## Computed mean nearest-neighbour distance and work function for films that contain hafnium

For 9 films that contain hafnium, the following table gives the mean nearest-neighbour distance and work function as calculated with PBEsol in the unnamed plane-wave code.

```
crystal          crystal structure                     film  mean nearest-neighbour distance (Å)  work function (eV)
ZrHf5(11-20)                 P-6m2                    6.3 Å                                 2.98                 3.2
Hf4ZnAu(110)                     –   9 Å, Zn at the surface                                 2.87                 4.1
Hf4Ti2Si3(100)                   –  10 Å, Ti at the surface                                 2.65                 3.2
Hf2AlPt2Sb(110)              I-42d                    4.4 Å                                 2.57                 4.2
HfPtSi(110)                   Pnma                    8.3 Å                                 2.48                 4.1
HfNiGe(110)           half-Heusler                    6.1 Å                                 2.44                 4.2
HfNi2Si2(100)               I4/mmm                    9.3 Å                                 2.33                 4.7
HfTi4N4(001)                  I4/m                    4.2 Å                                 2.07                 2.8
HfVO4(001)                    P2_1                    5.0 Å                                 1.93                 3.0
```

The work function ranges from 2.8 eV for HfTi4N4(001) up to 4.7 eV for HfNi2Si2(100). Sorting by work function leaves the mean nearest-neighbour distance scattered without a clear pattern.